Calculated maximum atomic spin moment and volume per atom for crystals of space group I-42d

The maximum atomic spin moment and volume per atom shown here were calculated for 8 crystals of space group I-42d with VASP at the PBE+U level.

```
crystal,max. spin moment of an atom (μB),volume per atom (Å³)
LiEu4Sb2,6.8,35.46
GdGaSn2,6.9,26.02
Cs5FeNi2O6,4.1,22.59
Rb3K2Fe3O6,4.1,19.99
MnBi2F12,4.7,18.59
Cs2Mn4O9,3.0,17.35
V2CdF12,0.0,17.04
FeAs2F12,3.8,14.86
```

For most crystals, the larger the volume per atom, the larger the maximum atomic spin moment. Cs5FeNi2O6 and MnBi2F12 go against this. Cs5FeNi2O6 has the larger volume per atom (22.59 Å³ against 18.59 Å³), yet its maximum atomic spin moment, 4.1 μB, is smaller than that of MnBi2F12, 4.7 μB. Cs2Mn4O9 and V2CdF12 have nearly the same volume per atom (17.35 Å³ and 17.04 Å³) but clearly different maximum atomic spin moments (3.0 μB and 0.0 μB). At 6.9 μB, the maximum atomic spin moment of GdGaSn2 is the largest in the table. At 0.0 μB, that of V2CdF12 is the smallest. The 3 crystals that contain fluorine have a mean maximum atomic spin moment of 2.8 μB, the others one of 5.0 μB.